Calculations with PBE in VASP were carried out for 11 films that contain sodium, and the resulting density of states near the Fermi level, mean nearest-neighbour distance and band gap are tabulated below.

| crystal | crystal structure | film | DOS within 0.2 eV of the Fermi level (states/eV per atom) | mean nearest-neighbour distance (Å) | band gap (eV) |
|---|---|---|---|---|---|
| NaIn(110) | CsCl type | 16.1 Å | 0.54 | 3.26 | 0.00 |
| NaLiFe2As2(100) | – | 8 Å, Na at the surface | 0.53 | 2.44 | 0.00 |
| NaYInAg(110) | – | 8 Å, In at the surface | 0.75 | 3.12 | 0.00 |
| NaLa2Tl3(110) | – | 8 Å, La at the surface | 0.69 | 3.33 | 0.00 |
| NaIn2(10-11) | P6/mmm | 13.8 Å | 0.45 | 3.12 | 0.00 |
| Na3Y3InCd2Ag3(110) | – | 8 Å, Cd at the surface | 0.81 | 3.09 | 0.00 |
| Na6SiTe(11-20) | P-6m2 | 5.3 Å | 0.23 | 2.99 | 0.00 |
| Na3Y3InTl2Ag3(110) | – | 8 Å, Tl at the surface | 0.82 | 3.11 | 0.00 |
| NaBi(110) | P4/mmm | 4.9 Å | 0.34 | 3.23 | 0.00 |
| Na3Y3Zn2InAg3(110) | – | 8 Å, Zn at the surface | 0.85 | 3.06 | 0.00 |
| NaFeAs(100) | – | 8 Å, As at the surface | 0.52 | 2.52 | 0.00 |

The largest mean nearest-neighbour distance in the table is found for NaLa2Tl3(110), at 3.33 Å, and the smallest mean nearest-neighbour distance for NaLiFe2As2(100), at 2.44 Å. No clear relation between the mean nearest-neighbour distance and the density of states near the Fermi level can be seen in this table. Although the mean nearest-neighbour distance is almost equal for NaIn2(10-11) (3.12 Å) and Na3Y3InCd2Ag3(110) (3.09 Å), a clear difference in density of states near the Fermi level is found, 0.45 states/eV per atom compared with 0.81 states/eV per atom.